Results for crystals of three elements: mean nearest-neighbour distance, density and formation energy

Using VASP with PBEsol, we computed mean nearest-neighbour distance, density and formation energy for 8 crystals of three elements. The values follow. The mean atomic mass is not a calculated result but follows from the formula.

| crystal | mean nearest-neighbour distance (Å) | density (g/cm³) | mean atomic mass (u) | formation energy (eV/atom) |
|---|---|---|---|---|
| Ru4GeC3 (R3m) | 1.9925 | 8.617 | 64.12 | 0.5045 |
| Ba2SnO4 (I4/mmm) | 2.2344 | 6.603 | 65.34 | -2.4506 |
| Nb2Co9Mo (R3m) | 2.4474 | 9.911 | 67.68 | -0.1875 |
| ZnIn2Se4 (I-42m) | 2.5029 | 5.440 | 87.27 | -0.5585 |
| NbIn2Ni9 (P4/mmm) | 2.5591 | 9.611 | 70.90 | -0.2000 |
| CsCu4Se3 (P4/mmm) | 2.5629 | 6.398 | 78.00 | -0.3727 |
| YSc3As4 (R-3m) | 2.7357 | 5.218 | 65.43 | -1.4426 |
| Li6In5Cd (P3m1) | 2.8620 | 5.299 | 60.68 | -0.3236 |

Where the density is higher, the mean nearest-neighbour distance is usually smaller. Compared with Ru4GeC3, Nb2Co9Mo has a higher density (9.911 g/cm³, 8.617 g/cm³) and still a larger mean nearest-neighbour distance (2.4474 Å, 1.9925 Å). Nb2Co9Mo shows the highest density here (9.911 g/cm³), while YSc3As4 shows the lowest (5.218 g/cm³).